Using VASP and PBE, we calculated the volumes per atom for 8 crystals of four elements, and the table shows the results. Mean atomic masses need no calculations of this kind, since the formula fixes them.

| crystal | structure | volume per atom (Å³) | mean atomic mass (u) |
|---|---|---|---|
| ScAl2GaN4 | P2/m | 9.57 | 28.08 |
| HfGe2SnO8 | P-4m2 | 11.00 | 47.54 |
| Sc2GaInN4 | Pmmm | 11.55 | 41.31 |
| Sr2YCo13B2 | P6/mmm | 13.43 | 58.44 |
| Si2Ge2PbC | P3m1 | 18.98 | 70.11 |
| Hf9Cr3WAs | P6_3/mmc | 19.26 | 144.37 |
| LiLaMgP2 | Pmmm | 19.26 | 46.42 |
| Sr2Hf2Pb2Bi | Cc | 30.77 | 165.09 |

Here mean atomic mass and volume per atom go hand in hand. Where the mean atomic mass is higher, the volume per atom is usually larger too. Sr2YCo13B2 and LiLaMgP2 go against this trend. Sr2YCo13B2 has the higher mean atomic mass (58.44 u against 46.42 u), yet its volume per atom is smaller, at 13.43 Å³ against 19.26 Å³. No crystal in the table exceeds the volume per atom of Sr2Hf2Pb2Bi, at 30.77 Å³, and none falls below that of ScAl2GaN4, at 9.57 Å³.